Listed here are 10 crystals that contain aluminium together with their mean nearest-neighbour distance, formation energy, density and bulk modulus, which were computed with SevenNet-l3i5 using SevenNet.

\begin{tabular}{lrrrrr}
\hline
crystal & structure & mean nearest-neighbour distance (Å) & formation energy (eV/atom) & density (g/cm³) & bulk modulus (GPa) \\
\hline
Al2Ga2InAs5 & Cm & 2.5048 & -0.38 & 4.561 & 59.17 \\
Zn2AlInP2S2 & R3m & 2.3773 & -0.59 & 3.748 & 63.94 \\
Al2Ga3As2P3 & Imm2 & 2.3984 & -0.47 & 3.850 & 72.15 \\
Al3P2N & I-4m2 & 2.1563 & -0.69 & 2.656 & 92.29 \\
Al3NiCu & P-3m1 & 2.4314 & -0.44 & 4.701 & 129.50 \\
ScZr4AlN2 & P-6m2 & 2.4826 & -1.03 & 5.623 & 138.59 \\
MgAlInO4 & R3m & 1.9605 & -2.40 & 4.730 & 150.92 \\
AlGaInN3 & I4mm & 2.0276 & -0.23 & 6.188 & 172.60 \\
Sc2Al2InN5 & C2/m & 2.1002 & -1.10 & 5.102 & 186.26 \\
Sc4Al3GaO12 & R3 & 1.9712 & -3.05 & 4.131 & 192.76 \\
\hline
\end{tabular}

- There is a general tendency for the mean nearest-neighbour distance to be smaller in crystals whose bulk modulus is higher.
- ScZr4AlN2 and Zn2AlInP2S2 go against this: ScZr4AlN2 has the higher bulk modulus of the two (138.59 GPa against 63.94 GPa), yet its mean nearest-neighbour distance is larger (2.4826 Å against 2.3773 Å).
- Another case of this kind is found in Sc2Al2InN5 and MgAlInO4. At 186.26 GPa, the bulk modulus of Sc2Al2InN5 is higher than the 150.92 GPa of MgAlInO4, but the mean nearest-neighbour distance of Sc2Al2InN5, 2.1002 Å, is larger than the 1.9605 Å of MgAlInO4.
- Averaged over the 3 entries that contain phosphorus, the bulk modulus is 76.13 GPa, compared with 147.11 GPa for the rest.

Whether every crystal listed here can be made is not something these calculations reveal, and some are known only as computed structures.